## Crystals that contain indium and their calculated minimum optical phonon frequency and maximum zone-centre phonon frequency without LO shift

We take 11 crystals that contain indium and compare their minimum optical phonon frequency and maximum zone-centre phonon frequency without LO shift, calculated with PET-OMAD-S using UPET 0.3.1. The mean atomic mass is not a calculated result. It follows directly from the formula.

```
crystal                min. optical phonon at Γ (cm⁻¹)  mean atomic mass (u)  max. phonon at Γ, no LO shift (cm⁻¹)
GaIn3Te4 (I422)                                    -38                 115.6                                 183.4
AlInPt (half-Heusler)                              163                 112.3                                 221.0
Ga3InSb4 (Pmm2)                                     40                 101.4                                 212.5
MgIn3 (Cu3Au type)                                  64                  92.2                                 155.8
AlIn4SbAs6 (C222)                                   32                  88.1                                 314.6
AlGaIn6As8 (Pm)                                     34                  86.6                                 327.4
In6AsPN4 (P3m1)                                     32                  70.9                                 533.3
In3B3AsN5 (P3m1)                                   -62                  43.5                                1143.2
InB3As2N2 (P3m1)                                   -37                  40.6                                 924.0
Al2GaInBP5 (R3m)                                    46                  40.4                                 700.8
Al2GaInN4 (P3m1)                                    83                  36.8                                 793.1
```

Mean atomic mass and maximum zone-centre phonon frequency without LO shift roughly move against each other: where the mean atomic mass is higher, the maximum zone-centre phonon frequency without LO shift is mostly lower. Compare AlInPt and MgIn3. The mean atomic mass of AlInPt is higher (112.3 u against 92.2 u), but its maximum zone-centre phonon frequency without LO shift is higher (221.0 cm⁻¹ against 155.8 cm⁻¹). A further case that does not fit is In3B3AsN5 against Al2GaInBP5. Here In3B3AsN5 has the higher mean atomic mass, 43.5 u to 40.4 u, but its maximum zone-centre phonon frequency without LO shift is higher, 1143.2 cm⁻¹ to 700.8 cm⁻¹. Looking at maximum zone-centre phonon frequency without LO shift, the range runs from 155.8 cm⁻¹ for MgIn3 up to 1143.2 cm⁻¹ for In3B3AsN5. A minus sign on a phonon frequency here marks an imaginary frequency. If one shows up, this form of the structure is not stable.